The following table holds calculated values of the lattice parameter a, bulk modulus and Young's modulus for 7 crystals of space group Pm-3m that contain bromine. The calculations were done with PBE in SIESTA.

```
crystal   a (Å)  bulk modulus (GPa)  Young's modulus (GPa)
K4HBr3     6.58                13.8                     19
K4H3Br     6.17                13.9                     22
GaBi3Br3   6.18                37.3                     24
Cu4Br3Cl   5.37                51.6                     29
Na4Br3F    5.83                22.4                     33
Li4I3Br    5.90                23.1                     38
Li4IBr3    5.65                25.7                     42
```

The largest lattice parameter a in the table is found for K4HBr3 (6.58 Å), and the smallest for Cu4Br3Cl (5.37 Å). Where the lattice parameter a is larger, the Young's modulus is mostly lower. An exception is seen with Li4I3Br and Cu4Br3Cl: Li4I3Br has the larger lattice parameter a (5.90 Å against 5.37 Å), yet its Young's modulus (38 GPa) is higher than that of Cu4Br3Cl (29 GPa).